Manganese-doped crystals: substitution energy and change in volume per atom

For 14 manganese-doped crystals, the table gives the substitution energy and change in volume per atom as calculated with SevenNet-l3i5 in SevenNet.

| crystal | crystal structure | defect | substitution energy (eV) | change in volume (%) |
|---|---|---|---|---|
| CoNi3Si8 | P4/mmm | Mn-doped, cell of 48 atoms | -0.7 | -0.268 |
| In3CuAs2Te2 | P-4m2 | Mn-doped, cell of 32 atoms | 0.1 | 1.336 |
| MgGaNi2 | Heusler | Mn-doped, cell of 32 atoms | 0.2 | -0.361 |
| W4Mo | Fmmm | Mn-doped, cell of 35 atoms | 0.6 | -0.659 |
| ZnTe | zinc blende | Mn-doped, cell of 32 atoms | 0.7 | 0.371 |
| Ti2Rh | I4/mmm | Mn-doped, cell of 27 atoms | 0.7 | -0.870 |
| NbAl10Mo | R-3 | Mn-doped, cell of 48 atoms | 0.8 | -0.462 |
| TiCr2 | cubic Laves | Mn-doped, cell of 24 atoms | 0.9 | -1.218 |
| NbSnS2 | P6_3/mmc | Mn-doped, cell of 32 atoms | 0.9 | -1.985 |
| TiSi2 | Fddd | Mn-doped, cell of 36 atoms | 1.0 | -1.345 |
| TiNbSi4 | F222 | Mn-doped, cell of 36 atoms | 1.5 | -0.826 |
| NbC | rock salt | Mn-doped, cell of 32 atoms | 2.4 | -1.076 |
| TaNbC2 | R-3m | Mn-doped, cell of 28 atoms | 2.4 | -0.997 |
| ZrTa4C5 | R-3m | Mn-doped, cell of 40 atoms | 3.4 | -1.241 |

Mn-doped In3CuAs2Te2 has the largest change in volume per atom in the table, 1.336 %, and Mn-doped NbSnS2 has the smallest change in volume per atom, -1.985 %. Where the substitution energy is higher, the change in volume per atom tends to be smaller. The tendency fails for Mn-doped NbC against Mn-doped NbSnS2: the substitution energy of Mn-doped NbC is higher (2.4 eV versus 0.9 eV), and still its change in volume per atom is larger (-1.076 % versus -1.985 %).

All defects here carry no charge. We compute their energies for atoms exchanged with the pure elements.